**Crystals that contain iron, transverse speed of sound, elastic constant C13 and bulk modulus**

The table lists transverse speed of sound, elastic constant C13 and bulk modulus for 17 crystals that contain iron, calculated with EAM in LAMMPS 22 Jul 2025. The mean atomic mass is not a calculated result. It follows from the formula.

| crystal | structure | transverse speed of sound (km/s) | mean atomic mass (u) | C13 (GPa) | bulk modulus (GPa) |
|---|---|---|---|---|---|
| Fe5Pd | P-3m1 | 2.2 | 64.3 | 68 | 120.71 |
| Fe6AgPt | P4/mmm | 1.7 | 79.8 | 125 | 125.35 |
| Fe8Ni3Pt | P-3m1 | 2.0 | 68.2 | 76 | 140.31 |
| FeNi2Pd | P4/mmm | 2.3 | 69.9 | 127 | 146.17 |
| Fe6PdPt | P4/mmm | 2.0 | 79.6 | 138 | 148.13 |
| Fe2CoNi2 | I4/mmm | 2.6 | 57.6 | 137 | 149.69 |
| Fe3Co4Ni5 | P4/mmm | 2.7 | 58.1 | 143 | 160.25 |
| Zr2FeNi3 | R-3m | 2.9 | 69.1 | 101 | 162.24 |
| Fe3Co2Ni | P-3m1 | 2.7 | 57.3 | 87 | 167.54 |
| FeNiPd2 | P4/mmm | 2.2 | 81.8 | 154 | 168.10 |
| FeCo4Ni | P3m1 | 2.6 | 58.4 | 99 | 169.13 |
| Fe2Co5Pd3 | P3m1 | 2.4 | 72.6 | 113 | 169.59 |
| FePd | P4/mmm | 2.3 | 81.1 | 157 | 175.08 |
| FeCo2Ni4Pt | P-4m2 | 2.4 | 75.4 | 164 | 181.42 |
| Fe2Co3Cu2Pt7 | P4mm | 1.9 | 127.2 | 196 | 216.51 |
| FeCo3Pt4 | P-4m2 | 2.0 | 126.6 | 201 | 223.14 |
| Fe3PdPt3 | R3 | 1.9 | 122.7 | 163 | 224.65 |

- Of the crystals listed, Fe3PdPt3 has the highest bulk modulus and Fe5Pd the lowest.
- The table shows a tendency toward a higher bulk modulus in crystals with a higher elastic constant C13.
- Fe6PdPt and FeCo4Ni depart from this. The elastic constant C13 of Fe6PdPt is higher (138 GPa against 99 GPa), but its bulk modulus is lower (148.13 GPa against 169.13 GPa).
- For FeCo2Ni4Pt and Fe3PdPt3, elastic constant C13 is almost the same (164 GPa, 163 GPa), while bulk modulus is clearly not (181.42 GPa, 224.65 GPa).